We ran SevenNet-0 calculations in SevenNet for 15 point defects in crystals that contain tin. The table gives the resulting change in volume per atom and distance to the site's neighbours for each of them.

| crystal | crystal structure | defect | change in volume (%) | mean distance to neighbours (Å) |
|---|---|---|---|---|
| GeSn4Te5 | I4 | Au-doped, cell of 40 atoms | −1.04 | 2.938 |
| Si5SnC6 | P3m1 | N-doped, cell of 48 atoms | −0.68 | 2.047 |
| CuAg2Sn | Pmmn | 12.5% In | −0.29 | 2.926 |
| HfSnO4 | Cmmm | F-doped, cell of 24 atoms | 2.44 | 2.278 |
| Si3Ge4Sn | P3m1 | Al-doped, cell of 32 atoms | 0.78 | 2.485 |
| CdCu2SnS4 | I-42m | 25% Mg | 4.05 | 2.461 |
| Nb3Sn | Pm-3n | Zr-doped, cell of 32 atoms | 0.72 | 3.133 |
| AlAgSnTe4 | I-4 | Zn-doped, cell of 35 atoms | −1.28 | 2.691 |
| GeSn | zinc blende | B-doped, cell of 32 atoms | −4.27 | 2.154 |
| CuAu2Sn3 | P-3m1 | 8.33% Ag | 0.11 | 2.848 |
| Cd2SnO4 | Imma | N-doped, cell of 28 atoms | 0.46 | 2.205 |
| Ge7Sn | I-42m | As-doped, cell of 32 atoms | −1.09 | 2.547 |
| Sn | diamond | 6.25% Al | −2.56 | 2.730 |
| Co2AuSn | Pmmm | 25% In, +1% biaxial strain in the (100) plane | 1.48 | 2.754 |
| Au5Sn | R32 | Fe-doped, cell of 24 atoms | −2.76 | 2.901 |

For these crystals, the change in volume per atom and the distance to the site's neighbours appear to be unrelated. Looking at the distance to the site's neighbours column, the values range from 2.047 Å for N-doped Si5SnC6 up to 3.133 Å for Zr-doped Nb3Sn.